## Crystals that contain manganese compared by maximum atomic spin moment and density of states near the Fermi level

Below are maximum atomic spin moment and density of states near the Fermi level of 11 crystals that contain manganese. None of the values is measured. They were computed in VASP 6.6.1 with SCAN. The geometries are PBE-relaxed. The formula determines the mean atomic mass. No calculation was involved.

\begin{tabular}{lrrrr}
\hline
crystal & structure & max. spin moment of an atom (μB) & DOS within 0.2 eV of the Fermi level (states/eV per atom) & mean atomic mass (u) \\
\hline
MnFe2Co & Pmmm & 2.77 & 0.937 & 56.39 \\
MnFe2Co & P3m1 & 2.87 & 1.014 & 56.39 \\
Mn2CoNi & Pmm2 & 2.98 & 1.092 & 56.88 \\
Mn6InSn & P-6m2 & 3.16 & 0.787 & 70.39 \\
MnFeCo2 & P4/mmm & 3.27 & 0.394 & 57.16 \\
MnSi & zinc blende & 3.41 & 0.301 & 41.51 \\
MnFeCo5Pt & Pmmm & 3.62 & 0.557 & 75.07 \\
MnFe3CoPd3 & Pmm2 & 3.97 & 0.627 & 75.08 \\
MnRhBiAs & P3m1 & 4.02 & 0.343 & 110.44 \\
YbMnCrBi2 & P3m1 & 4.19 & 0.423 & 139.59 \\
MnCdO2 & P4/mmm & 4.58 & 0.053 & 49.84 \\
\hline
\end{tabular}

For maximum atomic spin moment, MnCdO2 leads with 4.58 μB. MnFe2Co (Pmmm) comes last with 2.77 μB. The trend is negative. A larger maximum atomic spin moment usually comes with a lower density of states near the Fermi level. MnFe3CoPd3 goes against this trend. Its maximum atomic spin moment is larger than that of MnFeCo2, 3.97 μB against 3.27 μB. Yet its density of states near the Fermi level is higher, 0.627 states/eV per atom against 0.394 states/eV per atom. The 6 crystals that contain cobalt have a mean maximum atomic spin moment of 3.25 μB. The others average 3.87 μB.